## Point defects in crystals that contain selenium: distance to the site's neighbours and change in volume per atom

This table collects calculated distance to the site's neighbours and change in volume per atom for 13 point defects in crystals that contain selenium. The calculations were carried out in GPAW with PBE+D3(BJ).

```
crystal	crystal structure	defect	mean distance to neighbours (Å)	change in volume (%)
Mo2TeSe3	Pmn2_1	Sb-doped, cell of 24 atoms	2.831	3.403
Sb2TeSe2	R3m	25% I, −1% biaxial strain in the (0001) plane	3.132	1.577
GaInSe2	R3m	12.5% Sb	2.803	1.223
Nb2SeS3	P3m1	Br-doped, cell of 24 atoms	2.668	1.096
GeSn4Se5S5	P3m1	25% Bi	2.831	1.062
NbWSe2S2	P-6m2	25% Br	2.631	0.372
W2Mo2Te3Se5	P3m1	Nb-doped, cell of 36 atoms	2.652	0.273
TiPtTe2Se2	P3m1	8.33% Bi	2.737	0.171
SnSeS	P-3m1	As-doped, cell of 24 atoms	2.745	-0.431
ZrSe2	CdI2 type	25% Lu, +0.75% biaxial strain in the (0001) plane	2.751	-0.512
Ga8Se5S3	P3m1	Fe-doped, cell of 48 atoms	2.397	-0.671
Hf2Se3S	P3m1	As-doped, cell of 24 atoms	2.650	-0.830
HfSeS	Cm	16.7% N	2.056	-2.920
```

On the whole, crystals with a larger distance to the site's neighbours also have a larger change in volume per atom, although the pattern is not perfect. ZrSe2 with 25% Lu and NbWSe2S2 with 25% Br are a case where the tendency fails, since ZrSe2 with 25% Lu has the larger distance to the site's neighbours (2.751 Å compared with 2.631 Å) but a change in volume per atom that is smaller (-0.512 % compared with 0.372 %). A further exception is found with As-doped SnSeS and Br-doped Nb2SeS3. Here As-doped SnSeS has the larger distance to the site's neighbours (2.745 Å against 2.668 Å), yet its change in volume per atom is smaller than that of Br-doped Nb2SeS3 (-0.431 % against 1.096 %). The change in volume per atom is largest for Sb-doped Mo2TeSe3, at 3.403 %, and smallest for HfSeS with 16.7% N, at -2.920 %. Taking the 4 crystals that contain tellurium on their own gives a mean change in volume per atom of 1.356 %, while the rest of the table averages -0.179 %.